### Computed gap between filled and empty levels and substitution energy across point defects in crystals that contain sulfur

The table below lists the gap between filled and empty levels and substitution energy of 6 point defects in crystals that contain sulfur, all calculated with PBE in VASP.

```
crystal,crystal structure,defect,gap between filled and empty levels (eV),substitution energy (eV)
ZnAlInS4,R3m,"Ga-doped, cell of 28 atoms",1.26,0.3
GaS,–,"In-doped, sheet, cell of 36 atoms",2.23,0.4
BaPt2S3,P4_12_12,"Ca-doped, cell of 24 atoms",1.03,0.8
LiGaS2,I-42d,"Br-doped, cell of 32 atoms",0.00,1.5
Zn6SeS5,P3m1,"Ga-doped, cell of 36 atoms",0.00,1.5
Zn4SeS3,Amm2,"P-doped, cell of 32 atoms",0.00,2.0
```

There is a general tendency for a larger gap between filled and empty levels to come with a lower substitution energy, with some exceptions. An exception to this trend shows up with In-doped GaS and Ga-doped ZnAlInS4. Although In-doped GaS has the larger gap between filled and empty levels of the two (2.23 eV against 1.26 eV), its substitution energy is higher, at 0.4 eV against 0.3 eV. We consider neutral defects only, with energies given for atoms exchanged with the pure elements.